Results for crystals of space group Pm-3m: density and formation energy

The table lists density and formation energy for 10 crystals of space group Pm-3m, calculated with PBEsol in VASP 6.6.1.

| crystal | density (g/cm³) | formation energy (eV/atom) |
|---|---|---|
| Sr3CaTe4 | 4.8 | -1.70 |
| RbNa3Br4 | 3.2 | -1.65 |
| Sr3PbTe4 | 5.7 | -1.38 |
| Rb3AgBr4 | 4.0 | -1.37 |
| Ti3WC4 | 7.9 | -0.76 |
| MnAlCo2 | 7.4 | -0.31 |
| Na3SbTe4 | 4.9 | -0.17 |
| Cu3IO | 7.7 | -0.06 |
| MnNi2Sb | 8.8 | 0.01 |
| In4AsN3 | 7.8 | 0.48 |

Crystals whose density is higher tend to have a higher formation energy as well. An exception: Ti3WC4 has the higher density (7.9 g/cm³ against 4.9 g/cm³ for Na3SbTe4) but a lower formation energy (-0.76 eV/atom against -0.17 eV/atom). Values of density run from 3.2 g/cm³ (RbNa3Br4) up to 8.8 g/cm³ (MnNi2Sb).